Calculated product of resistivity and mean free path, volume per atom, density of states near the Fermi level and Drude plasma energy of crystals that contain copper

Calculated with PBE in VASP 6.6.1, the product of resistivity and mean free path, volume per atom, density of states near the Fermi level and Drude plasma energy of 8 crystals that contain copper are set out below.

```
crystal	structure	resistivity × mean free path (×10⁻¹⁶ Ω m²)	volume per atom (Å³)	DOS within 0.2 eV of the Fermi level (states/eV per atom)	Drude plasma energy (eV)
CuHg2Sn	Heusler	7.8	22.35	0.48	8.87
AlCuPt	P3m1	8.4	14.41	0.45	6.83
Li2CuGe	F-43m	10.2	13.31	0.26	6.77
Co2NiCu	R-3m	6.4	11.15	1.03	6.29
Co2NiCu	P-6m2	7.1	11.17	0.95	6.03
CuAgIrRu	P3m1	7.5	14.62	0.81	6.02
CoCuPd	P3m1	7.4	12.96	1.06	5.96
AlCoCuIr	F-43m	8.8	12.70	1.06	4.79
```

There is a general tendency for a higher Drude plasma energy to be accompanied by a lower density of states near the Fermi level. Compare CuHg2Sn with Li2CuGe: the Drude plasma energy is 8.87 eV for CuHg2Sn and 6.77 eV for Li2CuGe, so higher for CuHg2Sn, whereas the density of states near the Fermi level of CuHg2Sn, 0.48 states/eV per atom, is higher than that of Li2CuGe, 0.26 states/eV per atom. Co2NiCu (R-3m) and CuAgIrRu likewise break the trend. The Drude plasma energy of Co2NiCu (R-3m) is higher, at 6.29 eV compared with 6.02 eV, whereas its density of states near the Fermi level is higher: 1.03 states/eV per atom against 0.81 states/eV per atom for CuAgIrRu. The mean density of states near the Fermi level is 1.02 states/eV per atom for the 4 crystals that contain cobalt and 0.50 states/eV per atom for the remainder.

Calculations with PBE typically overestimate volumes by a small amount, leading to densities that are slightly too low.